Poisson's ratio and formation energy of crystals that contain tin

I calculated Poisson's ratio and formation energy for 11 crystals that contain tin with MACE-MPA-0+D3(BJ), using MACE. The results are collected in the table below.

```
crystal       structure  Poisson's ratio  formation energy (eV/atom)
GeSn2Se6          P-31m           0.2614                       -0.33
Sn3Se4S2             Cm           0.2427                       -0.45
Sn3Se2S4            P-1           0.2391                       -0.51
MoSnS4            P-6m2           0.2875                       -0.53
TiSn3Se5S3         P3m1           0.2521                       -0.62
HfSnSe2S2            Pm           0.2685                       -0.97
HfSnSe2S2            Cm           0.2134                       -1.00
Cs2Sn2I3Br3        Pmmm           0.2961                       -1.38
MgZnSnO4         Pmc2_1           0.2880                       -2.08
Mg2Zn2SiSnO8       Imm2           0.3282                       -2.29
Sr2ZrSnO6          Amm2           0.3066                       -2.95
```

Sorting by Poisson's ratio shows a tendency: the crystals with a higher Poisson's ratio mostly have a lower formation energy. An exception is GeSn2Se6: its Poisson's ratio (0.2614) is higher than that of HfSnSe2S2 (Cm) (0.2134), yet its formation energy (-0.33 eV/atom) is higher than that of HfSnSe2S2 (Cm) (-1.00 eV/atom). Averaged over the 6 crystals that contain selenium, the Poisson's ratio is 0.2462, against 0.3013 for the remaining ones.